Crystals of space group R-3c and their formation energy, minimum optical phonon frequency and volume per atom

Below are 8 crystals of space group R-3c. Their formation energy, minimum optical phonon frequency and volume per atom were calculated with SevenNet-l3i5. The program was SevenNet.

| crystal | formation energy (eV/atom) | min. optical phonon at Γ (cm⁻¹) | volume per atom (Å³) |
|---|---|---|---|
| AgPO3 | -0.70 | -445 | 9.4 |
| LuAsO3 | -2.11 | -240 | 13.6 |
| GaBiO3 | -1.45 | -134 | 12.0 |
| YGaO3 | -2.63 | -130 | 11.4 |
| ScInSe3 | -1.00 | -53 | 26.6 |
| ZnHgF3 | -1.75 | -31 | 13.9 |
| CuPd2Sn3 | -0.35 | 33 | 20.3 |
| Sr4ZrO6 | -2.90 | 67 | 16.3 |

- Crystals with a higher minimum optical phonon frequency mostly have a larger volume per atom as well.
- Compare YGaO3 with LuAsO3. YGaO3 has a minimum optical phonon frequency of -130 cm⁻¹, LuAsO3 one of -240 cm⁻¹. Still, YGaO3 has a smaller volume per atom, with 11.4 Å³ against 13.6 Å³.
- Sr4ZrO6 and ScInSe3 also depart from the tendency: Sr4ZrO6 has the higher minimum optical phonon frequency (67 cm⁻¹ against -53 cm⁻¹), yet its volume per atom is smaller (16.3 Å³ against 26.6 Å³).
- The highest minimum optical phonon frequency in the table belongs to Sr4ZrO6, at 67 cm⁻¹. The lowest belongs to AgPO3, at -445 cm⁻¹.

Check the phonon table for negative frequencies. Each one stands for an imaginary frequency. Their presence means that this form of the structure is not stable.